Values of volume per atom and density for crystals that contain chlorine

We calculated the volume per atom and density of 6 crystals that contain chlorine with mBEEF, using VASP, and collected the results in this table. The mean atomic mass is taken from the formula rather than from the calculations.

| crystal | mean atomic mass (u) | volume per atom (Å³) | density (g/cm³) |
|---|---|---|---|
| Ba4ClF7 (Pm) | 59.81 | 21.31 | 4.66 |
| Ca4ClF7 (Pm) | 27.40 | 16.08 | 2.83 |
| Mg4ClF7 (Pm) | 22.14 | 13.63 | 2.70 |
| Na2InH4ClO4 (P4/nmm) | 22.02 | 13.20 | 2.77 |
| Na4InBH8Cl2O8 (P-4m2) | 17.69 | 11.59 | 2.53 |
| Na2BH4ClO4 (P4/nmm) | 13.36 | 10.35 | 2.14 |

The density and the volume per atom mostly move together, so a higher density usually means a larger volume per atom. Compare Na2InH4ClO4 with Mg4ClF7. Although the density of Na2InH4ClO4 is higher (2.77 g/cm³ against 2.70 g/cm³), its volume per atom is smaller, at 13.20 Å³ against 13.63 Å³.

For reference, density equals mean atomic mass over volume per atom. Taking the mass in u and the volume in Å³, a factor of 1.6605 converts the result to g/cm³. At 4.66 g/cm³, the density of Ba4ClF7 is the highest density here. The lowest density is that of Na2BH4ClO4, at 2.14 g/cm³. The mean density is 2.48 g/cm³ across the 3 crystals that contain oxygen, compared with 3.40 g/cm³ across the others.